Crystals that contain zinc: mean nearest-neighbour distance and band gap

This table holds calculated values of the mean nearest-neighbour distance and band gap for 12 crystals that contain zinc. The calculations were done in Quantum ESPRESSO at the PBEsol level. The mean atomic mass is not a calculated result. It follows directly from the chemical formula.

```
crystal    structure  mean nearest-neighbour distance (Å)  band gap (eV)  mean atomic mass (u)
Na6ZnSe4      P6_3mc                               2.6970           1.61                  47.2
ZnBeHg2         P2_1                               2.4251           0.00                 118.9
Mg4ZnO5         C2/m                               2.1034           3.49                  24.3
ZnCd2Pd         Pmm2                               2.7687           0.00                  99.2
ZnSnP2         I-42d                               2.3993           0.81                  61.5
Mg3ZnO4         Cmmm                               2.1021           3.36                  25.3
La2ZnSnO6     P4/mmm                               2.1282           0.97                  55.8
ZnSO4            I-4                               1.5634           4.67                  26.9
La2ZrZnO6      Fm-3m                               2.1705           1.76                  53.0
ZnSnPbS3        P3m1                               2.6871           0.00                  81.2
Zn4TeSe2S         Pm                               2.4001           0.66                  72.4
Zn2AlInO5   P6_3/mmc                               1.9475           1.59                  39.2
```

The largest mean nearest-neighbour distance in the table belongs to ZnCd2Pd (2.7687 Å). The smallest mean nearest-neighbour distance belongs to ZnSO4 (1.5634 Å). There is a general tendency for the mean atomic mass to be higher in crystals whose mean nearest-neighbour distance is larger.

Compare Na6ZnSe4 with ZnSnP2. Although the mean nearest-neighbour distance of Na6ZnSe4 (2.6970 Å) is larger than that of ZnSnP2 (2.3993 Å), the mean atomic mass of Na6ZnSe4 (47.2 u) is lower than that of ZnSnP2 (61.5 u). Although ZnBeHg2 and Zn4TeSe2S share nearly the same mean nearest-neighbour distance, 2.4251 Å and 2.4001 Å, they differ clearly in mean atomic mass, which is 118.9 u for ZnBeHg2 and 72.4 u for Zn4TeSe2S.